**Calculated minimum direct gap and mean nearest-neighbour distance of crystals of three elements**

The table below lists the minimum direct gap and mean nearest-neighbour distance of 11 crystals of three elements, as they were calculated with PBE in GPAW 26.7.0.

| crystal | minimum direct gap (eV) | mean nearest-neighbour distance (Å) |
|---|---|---|
| Cd4SeS3 (Cm) | 0.88 | 2.58 |
| NaHO (Pbcm) | 3.37 | 1.44 |
| K2PdCl4 (P4/mmm) | 1.48 | 2.60 |
| NaMgSb (P4/nmm) | 1.15 | 3.00 |
| CsCd4As3 (P4/mmm) | 0.23 | 2.90 |
| MgSnN2 (I-42d) | 1.00 | 2.10 |
| RbReO4 (I4_1/a) | 4.32 | 1.95 |
| HgAl2Se4 (I-4) | 1.46 | 2.47 |
| CaTiO3 (Pnma) | 2.41 | 2.05 |
| Ca3SbP (Pmm2) | 0.49 | 2.94 |
| Al3BP4 (Cm) | 0.83 | 2.19 |

Of all the crystals listed, NaMgSb had the largest mean nearest-neighbour distance and NaHO the smallest. Where the minimum direct gap was larger, the mean nearest-neighbour distance was mostly smaller. An exception was found in K2PdCl4 and MgSnN2. Although the minimum direct gap was larger for K2PdCl4 (1.48 eV) than for MgSnN2 (1.00 eV), the mean nearest-neighbour distance of K2PdCl4 was larger: 2.60 Å against 2.10 Å.